Crystals that contain germanium and their minimum optical phonon frequency, density and Young's modulus

Listed here are 8 crystals that contain germanium with their minimum optical phonon frequency, density and Young's modulus, each obtained from a GFN1-xTB calculation in tblite 0.8.0.

| crystal | min. optical phonon at Γ (cm⁻¹) | density (g/cm³) | Young's modulus (GPa) |
|---|---|---|---|
| Ge4Sn3Pb (Amm2) | 22.95 | 6.1 | 51.3 |
| Ge7Sn5 (R3) | 39.22 | 5.6 | 62.6 |
| Si2GeSn5 (Cm) | 17.99 | 5.1 | 51.8 |
| Si3Ge3PbC (Pmm2) | 53.98 | 5.1 | 98.6 |
| Si3Ge5Sn2 (C2) | 56.22 | 4.6 | 86.6 |
| Si5Ge3Sn2 (Cm) | 39.36 | 4.1 | 91.3 |
| Si5GeSn2 (R3m) | 24.82 | 3.8 | 75.0 |
| SiGe (wurtzite) | 62.44 | 3.6 | 97.3 |

Crystals with a higher minimum optical phonon frequency mostly have a higher Young's modulus as well, though not in every case. For Ge4Sn3Pb and Si2GeSn5, things go the other way: Ge4Sn3Pb leads in minimum optical phonon frequency with 22.95 cm⁻¹ against 17.99 cm⁻¹, but its Young's modulus is lower, at 51.3 GPa compared with 51.8 GPa.